## Computed net spin moment per atom outside the frozen 4f shells and volume per atom across crystals of space group P6_3mc

For this exercise we computed the net spin moment per atom outside the frozen 4f shells and volume per atom of 14 crystals of space group P6_3mc with PBE, using VASP, and collected the results in the following table.

```json
[
  {"crystal": "Ho8In3Co", "net moment per atom, without frozen 4f (μB)": 0.000, "volume per atom (Å³)": 26.8},
  {"crystal": "Tm3Ni8Si4", "net moment per atom, without frozen 4f (μB)": 0.000, "volume per atom (Å³)": 14.0},
  {"crystal": "Ho8Ga3Fe", "net moment per atom, without frozen 4f (μB)": 0.000, "volume per atom (Å³)": 24.7},
  {"crystal": "ErCoPb", "net moment per atom, without frozen 4f (μB)": 0.000, "volume per atom (Å³)": 20.7},
  {"crystal": "DyEr7Tl3Fe", "net moment per atom, without frozen 4f (μB)": 0.000, "volume per atom (Å³)": 26.8},
  {"crystal": "Pr5Nd3Al3Co", "net moment per atom, without frozen 4f (μB)": 0.000, "volume per atom (Å³)": 28.8},
  {"crystal": "NdErNiP2", "net moment per atom, without frozen 4f (μB)": 0.000, "volume per atom (Å³)": 19.8},
  {"crystal": "TbAl2FeB3", "net moment per atom, without frozen 4f (μB)": 0.000, "volume per atom (Å³)": 14.1},
  {"crystal": "Tb8Al3Fe", "net moment per atom, without frozen 4f (μB)": 0.000, "volume per atom (Å³)": 25.9},
  {"crystal": "Na3Nd3CoP4", "net moment per atom, without frozen 4f (μB)": 0.090, "volume per atom (Å³)": 22.6},
  {"crystal": "PrY7MnIn3", "net moment per atom, without frozen 4f (μB)": 0.105, "volume per atom (Å³)": 28.2},
  {"crystal": "Nd3Mn8Ge4", "net moment per atom, without frozen 4f (μB)": 0.285, "volume per atom (Å³)": 16.9},
  {"crystal": "Er3Co8Sn4", "net moment per atom, without frozen 4f (μB)": 0.477, "volume per atom (Å³)": 16.8},
  {"crystal": "Tb3Mn8Sn4", "net moment per atom, without frozen 4f (μB)": 0.982, "volume per atom (Å³)": 18.4}
]
```

If you compare the volume per atom with the net spin moment per atom outside the frozen 4f shells, you will not find a consistent pattern in this table.